The table lists 6 point defects in crystals that contain nickel with their density of states near the Fermi level and defect formation energy. All values were calculated with PBE in Quantum ESPRESSO.

```
crystal	crystal structure	defect	DOS within 0.4 eV of the Fermi level (states/eV per atom)	defect formation energy (eV)
Ni	fcc	Ni interstitial, cell of 28 atoms	1.49	5.567
Ni2SbAs	P-6m2	As-on-Ni antisite, cell of 32 atoms	0.56	1.944
BeAl2Ni3	Cmmm	Al-on-Ni antisite (12-fold site), cell of 24 atoms	0.40	1.227
Ni2RuMo3Si3	P3m1	Ru-on-Ni antisite (next to 5 Mo and 3 Si), cell of 36 atoms	0.46	0.260
Co3NiSi8	Pm-3m	Ni-on-Co antisite, cell of 24 atoms	0.23	0.169
CoNi2RuSi8	P4/mmm	Co interstitial, cell of 25 atoms	0.30	-0.351
```

A trend is visible. Crystals with a higher density of states near the Fermi level mostly show a higher defect formation energy. Not every pair follows this. The Ru-on-Ni antisite in Ni2RuMo3Si3 has a density of states near the Fermi level of 0.46 states/eV per atom, and the Al-on-Ni antisite in BeAl2Ni3 one of 0.40 states/eV per atom. The defect formation energy of the Ru-on-Ni antisite in Ni2RuMo3Si3 is lower, however, at 0.260 eV compared with 1.227 eV. The mean density of states near the Fermi level is 0.33 states/eV per atom among the 3 crystals that contain silicon. It is 0.82 states/eV per atom among all other entries. Here the defects carry no charge. Their energies are referenced to the pure elements, with which atoms are exchanged.